A table of 8 sheets that contain tellurium is given below, with the in-plane Young's modulus and mean nearest-neighbour distance of each. These quantities were computed with PET-OMat-S, and UPET was used for the calculations.

```
crystal,in-plane Young's modulus (N/m),mean nearest-neighbour distance (Å)
Mo2TeSe3,86,2.57
VTeSe,51,2.58
Ti2WTe3Se3,45,2.62
WTe2,80,2.74
TlGeTe,59,2.74
In2TeSe,42,2.78
HfTiTe4,40,2.82
BiTeCl,27,2.99
```

For BiTeCl, the mean nearest-neighbour distance is largest in the table, at 2.99 Å. For Mo2TeSe3, it is smallest, at 2.57 Å. When the crystals are compared in pairs, the one with the larger mean nearest-neighbour distance usually has the lower in-plane Young's modulus. Not all crystals follow the trend, as WTe2 and VTeSe show. The mean nearest-neighbour distance is larger for WTe2 (2.74 Å versus 2.58 Å), but the in-plane Young's modulus of WTe2, 80 N/m, is higher than that of VTeSe, 51 N/m. If Mo2TeSe3 is compared with VTeSe, almost equal values of mean nearest-neighbour distance are found, 2.57 Å and 2.58 Å. The in-plane Young's modulus is clearly different, though: 86 N/m and 51 N/m.